Calculated lattice parameter a and density of crystals of space group P3m1 that contain carbon

The following table summarises lattice parameter a and density for 10 crystals of space group P3m1 that contain carbon. The values were computed in VASP at the LAK level. The mean atomic mass follows directly from the formula of each crystal and is not a calculated result.

```
crystal,mean atomic mass (u),a (Å),density (g/cm³)
ZrSiC2,35.8,3.354,4.38
VSiC2,25.8,3.124,3.87
HfTa2SiC4,77.1,3.377,9.28
SnC,65.4,3.604,6.56
GeC,42.3,3.271,5.67
Si5C3,22.1,2.747,3.20
SiC,20.0,3.085,3.20
TiSiC2,25.0,3.219,3.47
GeSnC4,39.9,3.231,5.61
Si2GeC,35.2,3.513,3.71
```

The largest lattice parameter a in the table is found for SnC (3.604 Å), the smallest for Si5C3 (2.747 Å). Crystals with a higher mean atomic mass tend to have a larger lattice parameter a as well, though not without exceptions. An exception is seen for GeC and Si2GeC: GeC has the higher mean atomic mass of the two (42.3 u against 35.2 u), yet its lattice parameter a is smaller (3.271 Å against 3.513 Å).